The table lists the minimum optical phonon frequency, maximum zone-centre phonon frequency without LO shift and volume per atom of 16 crystals of space group Pm-3m, calculated with PET-OMat-S in UPET 0.3.1.

| crystal | min. optical phonon at Γ (cm⁻¹) | max. phonon at Γ, no LO shift (cm⁻¹) | volume per atom (Å³) |
|---|---|---|---|
| Ca3SbAs | -60.65 | 303 | 33.2 |
| SrP6 | -127.84 | 556 | 28.4 |
| YP6 | -173.53 | 543 | 26.3 |
| Ca3CS | -96.71 | 385 | 23.7 |
| Ti3NiSi8 | -110.13 | 395 | 16.4 |
| HgIr3N | -118.19 | 198 | 14.5 |
| In4C3N | 118.00 | 465 | 13.7 |
| RhRu3N | -166.28 | 357 | 12.7 |
| Mn3AlC | 219.00 | 726 | 11.0 |
| ZnNi3N | 141.19 | 590 | 10.6 |
| Ti3InN4 | 132.24 | 621 | 10.5 |
| GaFe3N | 141.31 | 582 | 10.3 |
| TiMo3N4 | -376.58 | 404 | 10.0 |
| YB6 | 121.11 | 1337 | 9.8 |
| Al3InN4 | 168.09 | 728 | 9.8 |
| YC6 | -637.63 | 1519 | 9.4 |

At 33.2 Å³, the volume per atom of Ca3SbAs is the largest in the table. At 9.4 Å³, that of YC6 is the smallest. For most crystals, the larger the volume per atom, the lower the maximum zone-centre phonon frequency without LO shift. SrP6 and RhRu3N go against this. SrP6 has the larger volume per atom (28.4 Å³ against 12.7 Å³), yet its maximum zone-centre phonon frequency without LO shift, 556 cm⁻¹, is higher than that of RhRu3N, 357 cm⁻¹. The tendency likewise fails for Mn3AlC and TiMo3N4. With 11.0 Å³ against 10.0 Å³, Mn3AlC has the larger volume per atom, while its maximum zone-centre phonon frequency without LO shift (726 cm⁻¹) is higher than that of TiMo3N4 (404 cm⁻¹). Splitting the table by whether the crystals contain nitrogen gives a mean volume per atom of 11.5 Å³ for those 8 and 19.8 Å³ for the others.

Where the table shows a negative phonon frequency, the mode is imaginary and the structure is not stable in this form.